**Calculated minimum direct gap and minimum optical phonon frequency of crystals of three elements**

We calculated the minimum direct gap and minimum optical phonon frequency of 16 crystals of three elements with r2SCAN+D4, running the unnamed code, and the values are set out in the table below. No calculation was needed for the mean atomic mass, which was obtained from the formula of each crystal.

| crystal | minimum direct gap (eV) | min. optical phonon at Γ (cm⁻¹) | mean atomic mass (u) |
|---|---|---|---|
| In2AsP (R3m) | 0.53 | 48.44 | 83.9 |
| In2AsP (P3m1) | 0.56 | 37.91 | 83.9 |
| In2TeSe (R3m) | 0.61 | 37.02 | 109.1 |
| Ga3InAs4 (P-43m) | 0.64 | 65.56 | 78.0 |
| Ga2AsP (P3m1) | 1.22 | 55.17 | 61.3 |
| Au2SO4 (Fddd) | 1.58 | 13.45 | 70.0 |
| AgGaS2 (I-42d) | 1.61 | 32.17 | 60.4 |
| Ga2SiS (I-42d) | 1.95 | 84.92 | 49.9 |
| ZnIn2O4 (spinel) | 1.97 | 79.30 | 51.3 |
| SrZn2O3 (Immm) | 2.57 | 95.90 | 44.4 |
| MgBe2As2 (P-3m1) | 2.92 | 105.42 | 38.4 |
| Ca2CdO3 (P-3m1) | 3.33 | 111.74 | 40.1 |
| RbCdF3 (cubic perovskite) | 5.66 | 70.39 | 51.0 |
| MgAl2O4 (Imma) | 5.72 | 240.87 | 20.3 |
| Mg2SiO4 (spinel) | 6.04 | 209.36 | 20.1 |
| RbMgF3 (cubic perovskite) | 8.53 | 156.23 | 33.4 |

The largest minimum direct gap in the table was that of RbMgF3, 8.53 eV, and the smallest was that of In2AsP (R3m), 0.53 eV. As a tendency, the mean atomic mass decreased across the table as the minimum direct gap increased. One exception was RbCdF3: its minimum direct gap was larger than that of SrZn2O3 (5.66 eV against 2.57 eV), yet its mean atomic mass, 51.0 u, was higher than the 44.4 u of SrZn2O3. The 4 crystals that contain magnesium had a mean minimum direct gap of 5.80 eV, the others one of 1.85 eV.